**Computed Poisson's ratio and Young's modulus of crystals that contain titanium**

For 10 crystals that contain titanium I ran PET-OMAD-S calculations in UPET 0.3.1. The table gives the resulting Poisson's ratio and Young's modulus.

| crystal | structure | Poisson's ratio | Young's modulus (GPa) |
|---|---|---|---|
| ZrTi | P4/mmm | 0.4013 | 52.64 |
| TiNbCu4 | Amm2 | 0.3776 | 112.61 |
| ZrTi3O8 | C222 | 0.3843 | 127.63 |
| Ti5Se3S | Cm | 0.2600 | 128.63 |
| TiAl3 | Cmmm | 0.2684 | 138.78 |
| Ti3AlN4 | P3m1 | 0.3281 | 208.10 |
| HfTi3Si8 | Amm2 | 0.2080 | 231.98 |
| TiWAsP | Imm2 | 0.2570 | 260.60 |
| TiTa2WSi4Ge4 | C222 | 0.2275 | 269.81 |
| Ti4NbN5 | C2/m | 0.2665 | 379.48 |

Crystals with a higher Young's modulus mostly have a lower Poisson's ratio. One exception: Ti4NbN5 has a higher Young's modulus than HfTi3Si8, 379.48 GPa against 231.98 GPa, but its Poisson's ratio is higher, 0.2665 against 0.2080.